### Aluminium vacancies and their calculated defect formation energy, outward shift of the neighbours and maximum shift of a host atom

Below are calculated values of the defect formation energy, outward shift of the neighbours and maximum shift of a host atom for 11 aluminium vacancies, obtained with MACE-MPA-0+D3(BJ) in MACE 0.3.16.

<table>
<tr><th>crystal</th><th>crystal structure</th><th>defect</th><th>defect formation energy (eV)</th><th>mean outward shift of neighbours (Å)</th><th>max. shift of a host atom (Å)</th></tr>
<tr><td>AlInO3</td><td>P6_3/mmc</td><td>Al vacancy, cell of 29 atoms</td><td>11.7</td><td>0.2</td><td>0.28</td></tr>
<tr><td>LaAlO3</td><td>I4/mcm</td><td>Al vacancy, cell of 39 atoms</td><td>11.5</td><td>0.1</td><td>0.15</td></tr>
<tr><td>MgAl2Se2S2</td><td>I4_1md</td><td>Al vacancy, cell of 27 atoms</td><td>5.0</td><td>0.0</td><td>0.13</td></tr>
<tr><td>AlP</td><td>wurtzite</td><td>Al vacancy, cell of 35 atoms</td><td>4.0</td><td>-0.2</td><td>0.21</td></tr>
<tr><td>AlGaCu2S4</td><td>I-4</td><td>Al vacancy, cell of 31 atoms</td><td>3.9</td><td>-0.1</td><td>0.14</td></tr>
<tr><td>Al2GaAs2P</td><td>Cm</td><td>Al vacancy (next to 2 As and 2 P), cell of 35 atoms</td><td>3.5</td><td>-0.3</td><td>0.51</td></tr>
<tr><td>Ga3AlAs4</td><td>P3m1</td><td>Al vacancy, cell of 31 atoms</td><td>3.4</td><td>-0.2</td><td>0.26</td></tr>
<tr><td>Al3Ga4As7</td><td>C2</td><td>Al vacancy (site 1 of 2), cell of 27 atoms</td><td>3.0</td><td>-0.3</td><td>0.29</td></tr>
<tr><td>Al3BAs4</td><td>R3m</td><td>Al vacancy (site 3 of 3), cell of 31 atoms</td><td>3.0</td><td>-0.3</td><td>0.34</td></tr>
<tr><td>AlGaInAs3</td><td>Imm2</td><td>Al vacancy, cell of 29 atoms</td><td>2.7</td><td>-0.2</td><td>0.26</td></tr>
<tr><td>Al2InAs3</td><td>P3m1</td><td>Al vacancy (site 2 of 2), cell of 23 atoms</td><td>2.5</td><td>-0.6</td><td>2.07</td></tr>
</table>

Of all the crystals listed, the Al vacancy in AlInO3 has the largest outward shift of the neighbours (0.2 Å) and the Al vacancy in Al2InAs3 the smallest (-0.6 Å). There is a general tendency for the defect formation energy to be higher where the outward shift of the neighbours is larger. The Al vacancy in AlGaInAs3 and the Al vacancy in Al2GaAs2P run against this tendency. Although the outward shift of the neighbours of the Al vacancy in AlGaInAs3 is larger, -0.2 Å as against -0.3 Å, its defect formation energy (2.7 eV) is lower than that of the Al vacancy in Al2GaAs2P (3.5 eV). Defect energies are given for neutral defects, with the pure elements as the source and sink of atoms.